## Zirconium interstitials in crystals that contain zirconium: density of states near the Fermi level and defect formation energy

The density of states near the Fermi level and defect formation energy of 7 zirconium interstitials in crystals that contain zirconium were calculated with PBEsol. The program was VASP. The results are in the table.

```
crystal  crystal structure                             defect  DOS within 0.4 eV of the Fermi level (states/eV per atom)  defect formation energy (eV)
Zr3CN                  R32  Zr interstitial, cell of 31 atoms                                                      0.540                          5.59
ZrTiSi2             Pmn2_1  Zr interstitial, cell of 33 atoms                                                      0.396                          4.47
Zr3N2                 R-3c  Zr interstitial, cell of 31 atoms                                                      0.483                          6.92
ZrCuSi2             P4/nmm  Zr interstitial, cell of 33 atoms                                                      0.282                          2.16
Zr                     hcp  Zr interstitial, cell of 37 atoms                                                      1.089                          3.27
ZrWN2                P-6m2  Zr interstitial, cell of 33 atoms                                                      0.400                          4.70
ZrC              rock salt  Zr interstitial, cell of 33 atoms                                                      0.259                         11.22
```

There is no clear connection between the defect formation energy and the density of states near the Fermi level in these data. The Zr interstitial in Zr has the highest density of states near the Fermi level in the table, 1.089 states/eV per atom. The lowest density of states near the Fermi level belongs to the Zr interstitial in ZrC, with 0.259 states/eV per atom.

We treat neutral defects only. Atoms are exchanged with the pure elements, and the energies are given on that basis.